## Fermi velocity and density of states near the Fermi level in crystals of space group I4/mmm

Calculations with PBEsol in GPAW 26.7.0 give the Fermi velocity and density of states near the Fermi level shown here. The set holds 8 crystals of space group I4/mmm. The structures were relaxed beforehand with PBE, a different method. The calculations do not give the mean atomic mass. It follows directly from the formula.

```
crystal  mean Fermi velocity (×10⁵ m/s)  mean atomic mass (u)  DOS within 0.2 eV of the Fermi level (states/eV per atom)
Ni2W                              1.752                 100.4                                                        0.6
Pd2Pt                             2.757                 136.0                                                        2.1
WN                                3.657                  98.9                                                        0.4
Hf2Cu                             3.866                 140.2                                                        0.5
SrN2                              5.043                  38.5                                                        0.5
TaSi2                             7.385                  79.0                                                        0.3
PdBi2                             8.484                 174.8                                                        0.4
AgAs2                            10.139                  85.9                                                        0.3
```

Fermi velocity and density of states near the Fermi level tend to move in opposite directions. Where the Fermi velocity is higher, the density of states near the Fermi level is mostly lower. Not every crystal fits. SrN2 has a higher Fermi velocity than WN (5.043 ×10⁵ m/s against 3.657 ×10⁵ m/s), but a higher density of states near the Fermi level (0.5 states/eV per atom against 0.4 states/eV per atom).